## Calculated minimum optical phonon frequency, bulk modulus and maximum zone-centre phonon frequency without LO shift across crystals that contain hafnium

Covered here: 8 crystals that contain hafnium, each with its minimum optical phonon frequency, bulk modulus and maximum zone-centre phonon frequency without LO shift as calculated by PET-OMAD-S in UPET.

| crystal | structure | min. optical phonon at Γ (cm⁻¹) | bulk modulus (GPa) | max. phonon at Γ, no LO shift (cm⁻¹) |
|---|---|---|---|---|
| ZrHf2C3 | Immm | 134.43 | 223.6 | 613.9 |
| ZrHfTiN3 | Imm2 | 151.91 | 242.0 | 582.9 |
| HfNbSi4 | F222 | 142.38 | 147.9 | 384.8 |
| HfNb2CN2 | P3m1 | 112.32 | 264.9 | 638.5 |
| HfWSiC | Pmmm | −276.02 | 194.2 | 483.2 |
| Zr3Hf2C2N3 | Immm | 110.75 | 232.2 | 601.8 |
| HfWN2 | C2/m | 97.39 | 294.0 | 603.3 |
| HfRuWC | P-6m2 | 38.17 | 249.4 | 649.4 |

Among all entries, HfWN2 shows the highest bulk modulus (294.0 GPa) and HfNbSi4 the lowest (147.9 GPa). In general, a higher maximum zone-centre phonon frequency without LO shift goes with a higher bulk modulus in this table. Consider ZrHf2C3 and ZrHfTiN3. Although the maximum zone-centre phonon frequency without LO shift of ZrHf2C3 is higher (613.9 cm⁻¹ against 582.9 cm⁻¹), its bulk modulus is lower: 223.6 GPa against 242.0 GPa. For Zr3Hf2C2N3 and HfWN2, the maximum zone-centre phonon frequency without LO shift hardly differs (601.8 cm⁻¹ against 603.3 cm⁻¹), while the bulk modulus does (232.2 GPa against 294.0 GPa). Splitting the table, the 4 crystals that contain nitrogen average 258.3 GPa in bulk modulus, while the others average 203.8 GPa. A negative phonon frequency in the table represents an imaginary frequency. This shows that the structure is not stable in its present form.